Films with (10-10) faces: mean nearest-neighbour distance, work function and surface energy

Calculations with PBEsol, performed in VASP 6.6.1, provide the mean nearest-neighbour distance, work function and surface energy of 16 films with (10-10) faces, which are shown in the table.

| crystal | crystal structure | film | mean nearest-neighbour distance (Å) | work function (eV) | surface energy (J/m²) |
|---|---|---|---|---|---|
| VP(10-10) | NiAs type | 10.7 Å | 2.332 | 4.807 | 1.911 |
| NiSb(10-10) | NiAs type | 6.8 Å | 2.505 | 4.686 | 1.087 |
| MgAl2AgAu2(10-10) | P-3m1 | 11.6 Å | 2.634 | 4.679 | 1.288 |
| Tc(10-10) | hcp | 7.1 Å | 2.635 | 4.603 | 2.942 |
| WB2(10-10) | P6_3/mmc | 5.0 Å | 1.819 | 4.546 | 3.100 |
| Ag(10-10) | hcp | 12.4 Å | 2.826 | 4.541 | 1.017 |
| TaN(10-10) | NiAs type | 7.5 Å | 2.158 | 4.401 | 2.479 |
| NbFe2(10-10) | P6_3/mmc | 4.1 Å | 2.427 | 4.336 | 3.158 |
| WMo2(10-10) | CdI2 type | 7.7 Å | 2.574 | 4.269 | 3.454 |
| ZrTaC2(10-10) | R-3m | 4.6 Å | 2.090 | 4.212 | 4.085 |
| Hf(10-10) | hcp | 8.2 Å | 3.024 | 3.935 | 2.024 |
| In(10-10) | hcp | 14.5 Å | 3.208 | 3.929 | 0.405 |
| ZrHfC2(10-10) | R-3m | 4.7 Å | 2.149 | 3.902 | 4.217 |
| ZrAl2(10-10) | P6_3/mmc | 4.6 Å | 2.708 | 3.900 | 1.810 |
| MgAl(10-10) | R-3m | 3.5 Å | 2.813 | 3.792 | 0.930 |
| Y(10-10) | hcp | 12.5 Å | 3.424 | 3.358 | 1.060 |

The highest surface energy in the table belongs to ZrHfC2(10-10) (4.217 J/m²), while In(10-10) has the lowest (0.405 J/m²). In general, the mean nearest-neighbour distance is smaller where the surface energy is higher, with some exceptions. A case that does not fit is that of WMo2(10-10) and TaN(10-10). The surface energy is 3.454 J/m² for WMo2(10-10) and 2.479 J/m² for TaN(10-10), and the mean nearest-neighbour distance is 2.574 Å and 2.158 Å, so the crystal with the higher surface energy here has the larger mean nearest-neighbour distance. Of the crystals listed, 3 contain zirconium. Their mean surface energy is 3.371 J/m², while the mean for all others is 1.912 J/m².